The table lists the mean nearest-neighbour distance and work function of 14 films with (100) faces, all calculated with r2SCAN+SOC in the unnamed plane-wave code.

| crystal | crystal structure | film | mean nearest-neighbour distance (Å) | work function (eV) |
|---|---|---|---|---|
| YScSb(100) | P4/nmm | 4.3 Å | 3.038 | 3.4 |
| Hf2In5(100) | P4/mbm | 5.1 Å | 3.032 | 4.3 |
| Cu2AgSn(100) | – | 7 Å, Cu at the surface | 2.639 | 4.5 |
| YCu2Si2(100) | I4/mmm | 3.9 Å | 2.451 | 4.0 |
| CuAuSn(100) | I4/mmm | 4.1 Å | 2.592 | 4.3 |
| ZnGaCuIr(100) | I-4m2 | 9.5 Å | 2.537 | 4.5 |
| RuSn2(100) | I4/mcm | 9.5 Å | 2.670 | 4.4 |
| IrO2(100) | – | 9 Å, O at the surface | 1.949 | 6.1 |
| Ir2SO3(100) | – | 9 Å, S at the surface | 1.999 | 5.6 |
| BaAg2Ge2(100) | I4/mmm | 4.6 Å | 2.695 | 3.3 |
| VRh8(100) | I4/mmm | 8.0 Å | 2.571 | 4.4 |
| Ag3Sn(100) | – | 7 Å, Ag at the surface | 2.935 | 4.4 |
| LaMg2Zn2(100) | I4/mmm | 6.5 Å | 2.741 | 3.3 |
| Ir2SeO3(100) | – | 9 Å, Se at the surface | 2.017 | 5.2 |

No crystal in the table exceeds the mean nearest-neighbour distance of YScSb(100), and none falls below that of IrO2(100). In most pairs of crystals, the one with the larger work function has the smaller mean nearest-neighbour distance. Cu2AgSn(100) and YCu2Si2(100) go against this tendency. Cu2AgSn(100) has the larger work function (4.5 eV against 4.0 eV), yet its mean nearest-neighbour distance, 2.639 Å, is larger than that of YCu2Si2(100), 2.451 Å.